## Elastic constant C11 and Poisson's ratio of crystals that contain nitrogen

Below are calculated values of the elastic constant C11 and Poisson's ratio for 8 crystals that contain nitrogen, obtained with rev-vdW-DF2 in Quantum ESPRESSO. Unlike the other columns, the mean atomic mass comes straight from the chemical formula and was not calculated.

| crystal | structure | mean atomic mass (u) | C11 (GPa) | Poisson's ratio |
|---|---|---|---|---|
| AlN | zinc blende | 20.49 | 286.1 | 0.246 |
| GaBAsN | P-6m2 | 42.37 | 371.4 | 0.252 |
| GaN | P-6m2 | 41.87 | 397.8 | 0.289 |
| B2PN | P-6m2 | 16.65 | 434.8 | 0.293 |
| BN | zinc blende | 12.41 | 781.7 | 0.119 |
| BN | P6_3/mmc | 12.41 | 874.7 | 0.224 |
| BN | P-6m2 | 12.41 | 881.6 | 0.222 |
| BN | wurtzite | 12.41 | 931.0 | 0.118 |

The mean atomic mass tends to run against the elastic constant C11, being lower for most crystals whose elastic constant C11 is higher. A counterexample is GaBAsN, whose elastic constant C11 (371.4 GPa) is higher than that of AlN (286.1 GPa) but whose mean atomic mass (42.37 u) is higher than the value for AlN (20.49 u). At one end of the range sits BN (wurtzite), whose elastic constant C11 is 931.0 GPa, and at the other end sits AlN, with 286.1 GPa.